**Lattice parameter a, formation energy and lattice parameter b in a set of crystals of space group P-1 that contain niobium**

Using MACE 0.3.16 with MACE-MPA-0, the lattice parameter a, formation energy and lattice parameter b of 6 crystals of space group P-1 that contain niobium were calculated, and they are listed in the following table. The mean atomic mass was not calculated with the method above. It follows from the chemical formula.

| crystal | a (Å) | formation energy (eV/atom) | mean atomic mass (u) | b (Å) |
|---|---|---|---|---|
| NbAsO4 | 5.605 | -2.14 | 38.64 | 7.67 |
| ZrTa8Nb | 5.551 | 0.05 | 163.17 | 5.55 |
| Nb2Cu3O8 | 5.268 | -1.74 | 38.80 | 5.51 |
| TaNbO5 | 4.963 | -2.87 | 50.55 | 5.61 |
| TiTa2NbO8 | 4.879 | -2.85 | 52.56 | 5.71 |
| Hf2TiNbO8 | 4.825 | -3.29 | 52.15 | 5.76 |

Crystals with a higher formation energy mostly have a larger lattice parameter a as well. ZrTa8Nb goes against this tendency: its formation energy is higher than that of NbAsO4 (0.05 eV/atom against -2.14 eV/atom), yet its lattice parameter a is smaller (5.551 Å against 5.605 Å). The largest lattice parameter a belongs to NbAsO4, at 5.605 Å, while Hf2TiNbO8 has the smallest, at 4.825 Å.